## Table of lattice parameter a and band gap for crystals of space group P3m1

For 8 crystals of space group P3m1, the table gives the lattice parameter a and band gap as calculated with HISS using the unnamed code.

| crystal | a (Å) | band gap (eV) |
|---|---|---|
| HfTa2SiC4 | 3.35 | 0.0 |
| Al6SbAs4P | 4.02 | 1.5 |
| SiC | 3.06 | 3.2 |
| Al2Ga4Sb3P3 | 4.07 | 0.5 |
| MgZnS2 | 3.91 | 4.2 |
| Ga6SbAs4P | 4.00 | 0.7 |
| ZrTa2SiC4 | 3.35 | 0.0 |
| PdTeSe | 3.90 | 0.0 |

The band gap and the lattice parameter a vary here without a clear connection.